### Crystals of space group Pc that contain tellurium: calculated lattice parameter b and lattice parameter a

The lattice parameter b and lattice parameter a of 6 crystals of space group Pc that contain tellurium have been calculated with PET-MAD-S 1.6, using UPET 0.3.1. The results are collected in the following table. The values of mean atomic mass were obtained from the formula, not from the calculations.

| crystal | b (Å) | mean atomic mass (u) | a (Å) |
|---|---|---|---|
| Pd2TeSeS2 | 5.866 | 80.59 | 5.750 |
| AlGaCu2Te4 | 8.550 | 91.77 | 7.367 |
| ZnCd2HgTe2Se2 | 8.843 | 112.99 | 7.634 |
| HfTiTe4 | 6.854 | 122.79 | 6.874 |
| ZrWTe4 | 6.806 | 130.91 | 6.944 |
| SnPbTeSe | 8.640 | 133.12 | 8.500 |

The lattice parameter b ranges from 5.866 Å for Pd2TeSeS2 to 8.843 Å for ZnCd2HgTe2Se2. Where the lattice parameter a is larger, the lattice parameter b is mostly larger too. One exception is given by ZrWTe4, whose lattice parameter a (6.944 Å) is larger than that of HfTiTe4 (6.874 Å) while its lattice parameter b (6.806 Å) is smaller than that of HfTiTe4 (6.854 Å).